Computed density of states near the Fermi level, mean nearest-neighbour distance, formation energy and density of crystals of space group R-3m

I ran PBEsol calculations in VASP 6.6.1 for 16 crystals of space group R-3m, and the table gives their density of states near the Fermi level, mean nearest-neighbour distance, formation energy and density.

\begin{tabular}{lrrrr}
\hline
crystal & DOS within 0.2 eV of the Fermi level (states/eV per atom) & mean nearest-neighbour distance (Å) & formation energy (eV/atom) & density (g/cm³) \\
\hline
FeCo2Pd4 & 1.02 & 2.5915 & 0.063 & 10.8 \\
Ta2Nb3C5 & 0.36 & 2.2179 & -0.656 & 10.6 \\
CdPb & 0.43 & 3.2875 & 0.075 & 10.1 \\
Ag2Sb & 0.29 & 2.8634 & 0.119 & 9.4 \\
InNi & 0.50 & 2.6497 & 0.068 & 9.1 \\
ZnCu6 & 0.28 & 2.5211 & -0.013 & 9.1 \\
TaBiTe4 & 0.66 & 2.9410 & -0.114 & 8.7 \\
TiMo4N5 & 0.61 & 2.1221 & -0.652 & 8.6 \\
Co3Ge2Se2 & 0.66 & 2.3448 & -0.167 & 8.0 \\
Al2NiCu5 & 0.32 & 2.4676 & -0.208 & 7.6 \\
Cd5Te2Se3 & 0.27 & 2.8614 & -0.370 & 7.2 \\
Zn6Sb3As & 0.27 & 2.5762 & 0.150 & 6.0 \\
CoMoSi4 & 0.42 & 2.3051 & -0.325 & 5.3 \\
BaAgF6 & 0.64 & 2.0826 & -2.059 & 5.1 \\
Mg3Cu2O5 & 0.70 & 2.0962 & -1.815 & 5.0 \\
Ca4Li2ZnCd & 0.97 & 3.2256 & -0.142 & 2.7 \\
\hline
\end{tabular}

Across the table, the formation energy and the density of states near the Fermi level vary without a clear pattern between them.